Below are 6 crystals of space group P2_1/m that contain ruthenium with their lattice parameter a and density. The values come from PBEsol calculations in GPAW. The mean atomic mass is not a calculated result. It follows from the formula.

| crystal | mean atomic mass (u) | a (Å) | density (g/cm³) |
|---|---|---|---|
| Al4CuRu | 45.42 | 4.1287 | 4.7 |
| RuRe3 | 164.93 | 5.4482 | 19.1 |
| Ru2SiGe | 75.71 | 5.8238 | 9.0 |
| CoRuB2 | 45.41 | 4.0660 | 8.8 |
| RuMo3 | 97.23 | 5.4123 | 10.8 |
| MnRuP2 | 54.49 | 5.4408 | 7.5 |

The extremes of lattice parameter a are Ru2SiGe with 5.8238 Å and CoRuB2 with 4.0660 Å. On the whole, the lattice parameter a is larger where the mean atomic mass is higher. The tendency does not hold for RuRe3 and Ru2SiGe. Although RuRe3 has the higher mean atomic mass of the two (164.93 u, 75.71 u), its lattice parameter a of 5.4482 Å is smaller than the 5.8238 Å of Ru2SiGe.